# Crystals of space group R3 compared by net spin moment per atom and elastic constant C11

None of the numbers in this table were measured. They are the net spin moment per atom and elastic constant C11 of 6 crystals of space group R3, computed with rVV10 in the unnamed plane-wave code.

| crystal | net moment per atom (μB) | C11 (GPa) |
|---|---|---|
| TiCoCl6 | 0.4 | 48.8 |
| TiGaCl6 | 0.1 | 51.9 |
| NiIClO8 | 0.2 | 57.3 |
| Cr2SiGeTe6 | 0.6 | 91.8 |
| Cr2SiGeSe6 | 0.6 | 117.3 |
| Cr2SiGeS6 | 0.6 | 144.6 |

As a rule of thumb, the elastic constant C11 follows the net spin moment per atom here. A crystal whose net spin moment per atom is larger mostly has an elastic constant C11 that is higher. Compare TiCoCl6 and TiGaCl6: the net spin moment per atom is larger for TiCoCl6 (0.4 μB, against 0.1 μB), while the elastic constant C11 is lower (48.8 GPa, against 51.9 GPa). The 3 crystals that contain chlorine have a mean net spin moment per atom of 0.2 μB, while the rest average 0.6 μB.